Using VASP with PBE, we calculated the density and volume per atom of 8 crystals of space group P6/mmm, and the results are collected in the table. Values of mean atomic mass follow from the formula alone.

| crystal | density (g/cm³) | volume per atom (Å³) | mean atomic mass (u) |
|---|---|---|---|
| B5C | 2.64 | 6.92 | 11.0 |
| MnF2 | 4.62 | 11.13 | 31.0 |
| BaCoO2 | 6.20 | 15.28 | 57.1 |
| Sc2ZrAs3 | 5.23 | 21.49 | 67.7 |
| Mn2RuSe4 | 3.52 | 35.46 | 75.3 |
| Ti4Bi2Te | 6.56 | 26.65 | 105.3 |
| KRe | 7.08 | 26.42 | 112.7 |
| Bi2Te | 5.68 | 53.13 | 181.9 |

Mean atomic mass and volume per atom tend to rise together here: where the mean atomic mass is higher, the volume per atom is usually larger too. Consider KRe and Mn2RuSe4. Although the mean atomic mass of KRe is higher (112.7 u against 75.3 u), its volume per atom is smaller: 26.42 Å³ against 35.46 Å³.